Calculated values of the ionisation energy, band gap and electron affinity for 7 sheets that contain sulfur are summarized below. The calculations used vdW-DF-cx as implemented in VASP. Prior to these calculations, the structures were relaxed with PBE+D3(BJ).

| crystal | form | ionisation energy (eV) | band gap (eV) | electron affinity (eV) |
|---|---|---|---|---|
| In2S3 | 2 layers | 6.8 | 0.757 | 6.1 |
| ZrHf2S6 | 2 layers | 6.4 | 1.033 | 5.4 |
| GaS | parallel, S over Ga | 6.1 | 2.062 | 4.0 |
| Cu2WS4 | 4 layers | 5.8 | 1.386 | 4.4 |
| In2SeS | 4 layers | 5.7 | 0.808 | 4.9 |
| Mo2Se3S | 2 layers | 5.5 | 1.149 | 4.4 |
| MoS2 | 4 layers | 5.4 | 0.899 | 4.5 |

The values of the band gap span a range between In2S3, at 0.757 eV, and GaS, at 2.062 eV. In general, the electron affinity is smaller where the band gap is larger, with some exceptions. Compared with In2SeS, ZrHf2S6 has a larger band gap (1.033 eV versus 0.808 eV) but an electron affinity that is larger (5.4 eV versus 4.9 eV), contrary to the general tendency.